For 9 films with (100) faces we now have band gap, ionisation energy and electron affinity, calculated at the optB88-vdW level in SIESTA. They are all in the table. Before these calculations, all structures had been relaxed with r2SCAN.

```
crystal	crystal structure	film	band gap (eV)	ionisation energy (eV)	electron affinity (eV)
LiC(100)	Immm	9.1 Å	3.36	6.08	2.72
YClO(100)	P4/nmm	5.8 Å	3.85	6.07	2.22
Mg2Cd2HgTeSe4(100)	C2	4.8 Å	1.40	5.84	4.44
Sr2TiSnO6(100)	P4/mbm	5.7 Å	2.70	5.42	2.72
AlGa4As5(100)	Imm2	4.0 Å	1.79	5.34	3.55
AlIn2As3(100)	I-4m2	8.4 Å	1.14	5.08	3.93
Ge(100)	P4_32_12	14.8 Å, H-capped	0.95	5.02	4.06
AlGa2Sb3(100)	Imm2	8.7 Å	0.79	4.67	3.88
LaZnSbO(100)	P4/nmm	6.3 Å	0.28	2.82	2.54
```

In most cases the crystal with the larger band gap also has the higher ionisation energy. YClO(100) and LiC(100) don't fit this. The band gap of YClO(100) is larger (3.85 eV vs. 3.36 eV), but its ionisation energy of 6.07 eV is lower than the 6.08 eV of LiC(100). The ionisation energy runs from 2.82 eV for LaZnSbO(100) up to 6.08 eV for LiC(100).